### Platinum-doped crystals that contain oxygen: change in volume per atom, maximum gap near the Fermi level and substitution energy

The table below lists the change in volume per atom, maximum gap near the Fermi level and substitution energy of 11 platinum-doped crystals that contain oxygen, calculated with PBEsol in the unnamed code.

<table>
<tr><th>crystal</th><th>crystal structure</th><th>defect</th><th>change in volume (%)</th><th>max. gap near the Fermi level (eV)</th><th>substitution energy (eV)</th></tr>
<tr><td>PbTiO3</td><td>P4mm</td><td>Pt-doped, cell of 30 atoms</td><td>-2.394</td><td>2.03</td><td>8.24</td></tr>
<tr><td>LiNb3O8</td><td>Cmcm</td><td>Pt-doped, cell of 48 atoms</td><td>-0.656</td><td>1.48</td><td>4.85</td></tr>
<tr><td>SrTiO3</td><td>I4/mcm</td><td>Pt-doped, cell of 40 atoms</td><td>0.284</td><td>1.75</td><td>8.00</td></tr>
<tr><td>ZnO</td><td>wurtzite</td><td>Pt-doped, cell of 36 atoms</td><td>0.917</td><td>0.23</td><td>5.36</td></tr>
<tr><td>BiFeO3</td><td>R3c</td><td>Pt-doped, cell of 40 atoms</td><td>0.997</td><td>0.57</td><td>2.85</td></tr>
<tr><td>LiNbO3</td><td>R3c</td><td>Pt-doped, cell of 70 atoms</td><td>1.083</td><td>1.21</td><td>6.96</td></tr>
<tr><td>ZrO2</td><td>P4_2/nmc</td><td>Pt-doped, cell of 48 atoms</td><td>1.130</td><td>2.30</td><td>10.03</td></tr>
<tr><td>Cu2O</td><td>Pn-3m</td><td>Pt-doped, cell of 24 atoms</td><td>1.167</td><td>0.33</td><td>0.88</td></tr>
<tr><td>BaNiO2</td><td>Cmcm</td><td>Pt-doped, cell of 32 atoms</td><td>1.925</td><td>0.21</td><td>1.08</td></tr>
<tr><td>GeO2</td><td>P4_2/mnm</td><td>Pt-doped, cell of 24 atoms</td><td>1.982</td><td>1.24</td><td>3.64</td></tr>
<tr><td>SiO2</td><td>P4_2/mnm</td><td>Pt-doped, cell of 48 atoms</td><td>2.397</td><td>2.97</td><td>7.61</td></tr>
</table>

There is a general tendency for the maximum gap near the Fermi level to rise with the substitution energy: a higher substitution energy mostly goes with a larger maximum gap near the Fermi level. The trend does not hold everywhere. Compare Pt-doped PbTiO3 and Pt-doped SiO2, with a substitution energy of 8.24 eV and 7.61 eV respectively. Although Pt-doped PbTiO3 has the higher substitution energy, its maximum gap near the Fermi level of 2.03 eV is smaller than the 2.97 eV found for Pt-doped SiO2. Of the crystals in the table, Pt-doped SiO2 has the largest maximum gap near the Fermi level (2.97 eV) and Pt-doped BaNiO2 the smallest maximum gap near the Fermi level (0.21 eV). The defect energies are for neutral defects, with atoms exchanged with the pure elements.